**Change in volume per atom, distance to the site's neighbours, density of states near the Fermi level and substitution energy of scandium-doped crystals**

Here we compare 8 scandium-doped crystals by their change in volume per atom, distance to the site's neighbours, density of states near the Fermi level and substitution energy. Every value comes from a PBE+D3(BJ) calculation in VASP.

```
crystal    crystal structure                                                                defect  change in volume (%)  mean distance to neighbours (Å)  DOS within 0.4 eV of the Fermi level (states/eV per atom)  substitution energy (eV)
TaMoSe2S2               P3m1                                            Sc-doped, cell of 24 atoms                   1.4                            2.577                                                       0.27                    −0.445
NbWS4                  P-6m2                                            Sc-doped, cell of 24 atoms                   1.6                            2.507                                                       0.27                     0.067
TaWS4                  P-3m1                                            Sc-doped, cell of 36 atoms                   0.9                            2.516                                                       0.29                    −0.003
TaSn2Se6               P-3m1                                            Sc-doped, cell of 36 atoms                  −1.0                            2.676                                                       0.33                    −2.554
TiSe2              CdI2 type  Sc-doped, −3.6% biaxial strain in the (0001) plane, cell of 27 atoms                   0.4                            2.590                                                       0.34                    −0.167
VMoS4                  P-6m2                                            Sc-doped, cell of 24 atoms                   2.8                            2.479                                                       0.36                    −0.102
Ti2Se3S                 P3m1                                            Sc-doped, cell of 24 atoms                   1.2                            2.640                                                       0.50                    −0.048
TaNbSe2S2              P-6m2                                            Sc-doped, cell of 24 atoms                   1.6                            2.558                                                       0.59                    −0.411
```

No crystal here has a change in volume per atom above that of Sc-doped VMoS4, 2.8 %, and none falls below that of Sc-doped TaSn2Se6, −1.0 %. Crystals with a larger change in volume per atom mostly have a smaller distance to the site's neighbours. The trend does not hold for Sc-doped TaMoSe2S2 and Sc-doped TaWS4. The change in volume per atom of Sc-doped TaMoSe2S2 (1.4 %) exceeds that of Sc-doped TaWS4 (0.9 %), while the distance to the site's neighbours of Sc-doped TaMoSe2S2 (2.577 Å) is larger than the 2.516 Å of Sc-doped TaWS4.

The defects carry no charge. Their energies treat atoms as exchanged with the pure elements.